# Calculated distance to the site's neighbours, maximum atomic spin moment and change in volume per atom of point defects in crystals that contain nitrogen

Calculations with r2SCAN in the unnamed code gave the distance to the site's neighbours, maximum atomic spin moment and change in volume per atom of 12 point defects in crystals that contain nitrogen, which are listed here.

\begin{tabular}{lrrrrr}
\hline
crystal & crystal structure & defect & mean distance to neighbours (Å) & max. spin moment of an atom (μB) & change in volume (\%) \\
\hline
Y2ScInN4 & Cm & 25\% Ba & 2.6350 & 0.4 & 7.196 \\
Y2Sc2InN5 & R3m & Si-doped, cell of 30 atoms & 2.6108 & 0.3 & 4.620 \\
AlIn2N3 & Cm & 4.17\% Si & 2.3905 & 0.2 & 2.771 \\
InN & wurtzite & Ag-doped, cell of 36 atoms & 2.2353 & 0.4 & 0.262 \\
Mg2PN3 & Cmc2\_1 & Se-doped, cell of 36 atoms & 2.2281 & 0.1 & 6.967 \\
TiN & rock salt & Ni-doped, cell of 32 atoms & 2.1230 & 1.5 & -0.224 \\
LiH3C3N3ClO3 & R3m & S-doped, cell of 56 atoms & 2.0921 & 0.5 & 0.789 \\
TiNbCN & P-6m2 & 16.7\% Mn & 2.0541 & 3.1 & -0.153 \\
Al5GaN6 & P3m1 & C-doped, cell of 48 atoms & 1.9557 & 0.4 & 0.812 \\
GaN & zinc blende & Cr-doped, cell of 54 atoms & 1.9543 & 2.4 & 0.200 \\
Sr6GaN5 & P6\_3/mcm & C-doped, cell of 24 atoms & 1.9528 & 0.4 & 1.086 \\
SiGe5N8 & Cc & C-doped, cell of 28 atoms & 1.8990 & 0.5 & 0.835 \\
\hline
\end{tabular}

Crystals with a larger maximum atomic spin moment tend to have a smaller change in volume per atom. The tendency does not hold for Y2ScInN4 with 25% Ba and AlIn2N3 with 4.17% Si. The maximum atomic spin moment of Y2ScInN4 with 25% Ba is larger, 0.4 μB against 0.2 μB, but its change in volume per atom, 7.196 %, is larger than that of AlIn2N3 with 4.17% Si, 2.771 %. Averaged over the 4 crystals that contain indium, the change in volume per atom is 3.712 %, against 1.289 % for the rest.